### Comparison of crystals that contain barium by elastic constant C12 and density

For 9 crystals that contain barium, the elastic constant C12 and density given below were calculated with MACE-MPA-0 in MACE.

| crystal | C12 (GPa) | density (g/cm³) |
|---|---|---|
| BaZrPI (R3m) | 16.6 | 5.42 |
| BaSrMg4Bi4 (P-3m1) | 21.8 | 5.72 |
| Ba2NdIn (Heusler) | 23.4 | 5.55 |
| BaMgSe2 (R-3m) | 41.3 | 4.68 |
| Ba2LiBrO6 (Fm-3m) | 66.1 | 5.59 |
| BaNaTiBiO6 (F-43m) | 66.2 | 6.14 |
| Ba2SrHf3O9 (P4/mmm) | 87.1 | 7.88 |
| Ba2ZrTiO6 (P4/mmm) | 93.5 | 5.94 |
| BaSrHfTiO6 (F-43m) | 99.2 | 6.69 |

Ordered by elastic constant C12, the crystals fall roughly into the same order of density. One departure from this trend concerns BaMgSe2 and BaSrMg4Bi4. Although the elastic constant C12 of BaMgSe2 is higher (41.3 GPa versus 21.8 GPa), its density is lower (4.68 g/cm³ versus 5.72 g/cm³). A mean density of 6.76 g/cm³ is found for the 3 crystals that contain strontium, compared with 5.55 g/cm³ for all others.